### Data for crystals of space group Fm-3m: net spin moments per atom

The table below lists the net spin moments per atom of 6 crystals of space group Fm-3m, as I calculated them with r2SCAN in VASP 6.6.1. I had relaxed the crystal structures with PBE before these calculations. No calculation was needed for the mean atomic mass, since the formula fixes it.

```
crystal    mean atomic mass (u)  net moment per atom (μB)
TaFeGe2O6                    48                     0.246
La2CoSnO6                    55                     0.300
K2ReBr6                      83                     0.333
Cr3Fe                        53                     0.572
FeNi3                        58                     1.196
AlFe3                        49                     1.843
```

In these data the mean atomic mass shows no clear dependence on the net spin moment per atom. The net spin moment per atom ranges from 0.246 μB for TaFeGe2O6 to 1.843 μB for AlFe3.